# Table of distance to the site's neighbours, change in volume per atom and density of states near the Fermi level for point defects in crystals that contain titanium

The table below lists the distance to the site's neighbours, change in volume per atom and density of states near the Fermi level of 16 point defects in crystals that contain titanium, all calculated with LAK in VASP 6.6.1.

```
crystal	crystal structure	defect	mean distance to neighbours (Å)	change in volume (%)	DOS within 0.4 eV of the Fermi level (states/eV per atom)
TiNb2C3	P-3m1	16.7% N	2.29	-0.422	0.370
TiAs	P6_3/mmc	Ge-doped, cell of 32 atoms	2.57	0.097	0.528
HfTiN2	P4/mmm	Se-doped, cell of 32 atoms	2.50	4.745	0.390
HfTi5N6	P2/m	20% W	2.19	0.780	0.382
Ti2AlCu	P4/mmm	25% Pb	2.97	3.929	0.964
Ti2Sn	P6_3/mmc	25% Sb	2.96	-0.374	0.917
Hf2Ti3N5	I4/mmm	20% O	2.21	0.388	0.412
Zr2HfTiN4	R3m	25% Ta	2.21	-1.645	0.360
TiAl3NiPt	Amm2	25% Mg	2.76	0.262	0.484
TiN	rock salt	12.5% Pd	2.29	3.219	0.520
TiSi2	Fddd	25% Ga	2.72	4.798	0.470
Ti2PtIrSi4	Pm	12.5% Hf, +1.5% biaxial strain in the (100) plane	2.86	0.779	0.424
Ti3Co3SiGe2	P-6	16.7% As	2.55	-0.265	0.686
Ti4C3N	Pm-3m	F-doped, cell of 32 atoms	2.33	1.278	0.240
Ti	hcp	5.56% Ga	2.90	-1.109	1.050
HfTiC2	C2/m	25% Nb	2.27	1.129	0.157
```

Of all the crystals here, TiSi2 with 25% Ga has the largest change in volume per atom (4.798 %), while Zr2HfTiN4 with 25% Ta has the smallest (−1.645 %). The density of states near the Fermi level and the change in volume per atom do not appear to be related in any clear way for these crystals. Compare Ge-doped TiAs and TiN with 12.5% Pd: their density of states near the Fermi level is almost the same (0.528 states/eV per atom and 0.520 states/eV per atom), but their change in volume per atom clearly differs, 0.097 % against 3.219 %.